**Bulk modulus and Young's modulus for a set of crystals that contain silicon**

We calculated the bulk modulus and Young's modulus of 9 crystals that contain silicon with r2SCAN in the unnamed code, and the table summarizes the results. Keep in mind that the mean atomic mass is taken from the formula and is not an outcome of the calculations.

```
crystal              bulk modulus (GPa)  mean atomic mass (u)  Young's modulus (GPa)
TaWSi4 (C2/m)                    211.20                  79.5                 420.10
Nb3Si (Pm-3n)                    188.53                  76.7                 208.65
SiSn (C2/m)                       63.79                  73.4                 103.64
ZnFe2Co4Si (P4/nmm)              208.41                  55.1                 275.57
Si7Pb (Pm)                        81.57                  50.5                 129.46
SiGe (P2_1)                       74.37                  50.4                 146.24
CoRuSi4 (P4/mmm)                 195.37                  45.4                 186.48
Si5Ge3 (P-43m)                    87.63                  44.8                 156.37
Si7C (P-43m)                     112.98                  26.1                 197.50
```

Of all the crystals listed, TaWSi4 has the highest Young's modulus, at 420.10 GPa. The lowest value belongs to SiSn, at 103.64 GPa. The bulk modulus and the Young's modulus tend to go together in this table: a higher bulk modulus usually comes with a higher Young's modulus. Compare Si7Pb with SiGe. Although Si7Pb has the higher bulk modulus (81.57 GPa versus 74.37 GPa), its Young's modulus of 129.46 GPa is lower than the 146.24 GPa of SiGe. TaWSi4 and ZnFe2Co4Si have nearly the same bulk modulus (211.20 GPa and 208.41 GPa) but clearly different Young's moduli: 420.10 GPa and 275.57 GPa.